### Computed change in volume per atom and distance to the site's neighbours for a set of point defects in crystals that contain gold

Listed below are 8 point defects in crystals that contain gold together with their change in volume per atom and distance to the site's neighbours, as calculated with EAM in LAMMPS 22 Jul 2025.

| crystal | crystal structure | defect | change in volume (%) | mean distance to neighbours (Å) |
|---|---|---|---|---|
| AuPd | R-3m | 12.5% Ag, +0.8% biaxial strain in the (0001) plane | -0.1 | 2.83 |
| AuPt3 | Cmmm | 16.7% Ag | 0.1 | 2.80 |
| CuAu7 | Fm-3m | Pt-doped, cell of 32 atoms | 0.5 | 2.86 |
| CuAu | P4/mmm | 6.25% Ag | 1.4 | 2.79 |
| AuPt7 | Fm-3m | Ag-doped, cell of 32 atoms | 0.0 | 2.81 |
| Cu3Au | P-6m2 | 25% Pt | -2.0 | 2.68 |
| Au | fcc | Co-doped, cell of 27 atoms | -1.3 | 2.83 |
| Au2Pb | cubic Laves | Al-doped, cell of 24 atoms | -1.5 | 3.28 |

The change in volume per atom is largest for CuAu with 6.25% Ag (1.4 %) and smallest for Cu3Au with 25% Pt (-2.0 %). In this table, the distance to the site's neighbours and the change in volume per atom show no clear relation to each other. Although CuAu with 6.25% Ag and Ag-doped AuPt7 share nearly the same distance to the site's neighbours (2.79 Å versus 2.81 Å), they differ clearly in change in volume per atom, at 1.4 % and 0.0 %.